Fermi velocity and density of states near the Fermi level of crystals that contain tantalum

Table of Fermi velocity and density of states near the Fermi level for 8 crystals that contain tantalum. The calculations were done in CP2K with rev-vdW-DF2. All geometries had been relaxed with PBE before this step. The mean atomic mass is not a calculated result. It follows directly from the formula.

| crystal | mean Fermi velocity (×10⁵ m/s) | DOS within 0.2 eV of the Fermi level (states/eV per atom) | mean atomic mass (u) |
|---|---|---|---|
| TaNbN2 (P3m1) | 3.27 | 0.25 | 75.5 |
| TaNbC2 (P-6m2) | 5.96 | 0.45 | 74.5 |
| TaWMo (P3m1) | 7.18 | 0.48 | 153.6 |
| TaSiC2 (R3m) | 3.59 | 0.39 | 58.3 |
| TiTaSi2 (R-3m) | 4.02 | 0.62 | 71.2 |
| TiTa (CsCl type) | 3.63 | 2.06 | 114.4 |
| HfTaC2 (R-3m) | 7.47 | 0.28 | 95.9 |
| TaMoN2 (P-3m1) | 6.01 | 0.40 | 76.2 |

We see no clear connection between mean atomic mass and density of states near the Fermi level for these crystals. The density of states near the Fermi level of TiTa is highest in the table at 2.06 states/eV per atom, while that of TaNbN2 is lowest at 0.25 states/eV per atom.